Comparing crystals that contain chromium by maximum atomic spin moments

This page gives calculated maximum atomic spin moments for 10 crystals that contain chromium. The calculations were done in VASP at the r2SCAN level. These calculations start from structures that had already been relaxed with PBE+U. The mean atomic mass is not a calculated result. It follows directly from the formula.

\begin{tabular}{lrrr}
\hline
crystal & structure & mean atomic mass (u) & max. spin moment of an atom (μB) \\
\hline
Mn2Cr2Sb2O9 & P-3c1 & 40 & 4.47 \\
Cr2FeO5 & Amm2 & 30 & 4.13 \\
Cr4GeO7 & P6\_3 & 33 & 3.42 \\
V4Cr3AgO12 & P1 & 33 & 3.01 \\
CrPtB2O6 & R-3 & 36 & 2.96 \\
CrCoAg2F7 & Imma & 42 & 2.90 \\
Li3Cr2AuO6 & C2/m & 35 & 2.81 \\
BaSrCr4O8 & Immm & 40 & 2.75 \\
Ba3Cr2O5F2 & I4/mmm & 53 & 2.75 \\
Sr5Cr2BiO10 & I4/mmm & 51 & 2.34 \\
\hline
\end{tabular}

Mn2Cr2Sb2O9 comes out with the largest maximum atomic spin moment, at 4.47 μB, while Sr5Cr2BiO10 has the smallest maximum atomic spin moment, at 2.34 μB. On the whole, the mean atomic mass and the maximum atomic spin moment move in opposite directions: a higher mean atomic mass tends to come with a smaller maximum atomic spin moment. Mn2Cr2Sb2O9 and V4Cr3AgO12 do not follow this. The mean atomic mass of Mn2Cr2Sb2O9 is higher (40 u versus 33 u), but its maximum atomic spin moment of 4.47 μB is larger than the 3.01 μB of V4Cr3AgO12.